## Computed defect formation energy and maximum gap near the Fermi level in point defects in crystals that contain oxygen

Here you find 15 point defects in crystals that contain oxygen with their defect formation energy and maximum gap near the Fermi level, all calculated with PBEsol using the unnamed code.

```
crystal	crystal structure	defect	defect formation energy (eV)	max. gap near the Fermi level (eV)
MgZn2O3	I-4m2	Mg-on-Zn antisite, −2.4% biaxial strain in the (001) plane, cell of 30 atoms	-2.4	1.5
K2Ge2Pb2O7	P-3	O vacancy (4-fold site), cell of 25 atoms	3.3	2.0
WO3	P4/ncc	H interstitial, cell of 33 atoms	-0.6	1.1
Ti2SnO6	C2	Li interstitial, cell of 37 atoms	-1.5	2.8
Gd2O3	P-3m1	H interstitial, cell of 31 atoms	1.9	3.0
LiAlO2	P4_12_12	O interstitial, cell of 33 atoms	1.5	3.9
CaFeP2O7	P-1	Ca-on-Fe antisite, cell of 44 atoms	-5.1	0.7
Cu3AgO2	R-3m	H interstitial, cell of 25 atoms	0.6	0.6
AlGaO3	R-3	Al-on-Ga antisite, cell of 40 atoms	-2.9	4.1
SiGe3O8	C2/m	Ge-on-Si antisite, cell of 48 atoms	3.1	2.2
CsKTl2O2	P-1	Cs interstitial, cell of 37 atoms	1.5	1.3
Ba3MgTaNbO9	P3m1	O vacancy (next to 1 Mg and 1 Ta), cell of 29 atoms	6.4	2.3
SiGe2SnO8	P1	O vacancy (site 2 of 8), cell of 35 atoms	3.0	3.2
Zn2SiO4	I-42d	Si interstitial, cell of 29 atoms	4.0	1.1
LuAsO4	I4_1/amd	As vacancy, cell of 47 atoms	8.7	1.6
```

The defect formation energy ranges from −5.1 eV for the Ca-on-Fe antisite in CaFeP2O7 up to 8.7 eV for the As vacancy in LuAsO4. I find no clear connection between defect formation energy and maximum gap near the Fermi level among these crystals.

I treat the defects as neutral and take the pure elements as the source and sink for exchanged atoms.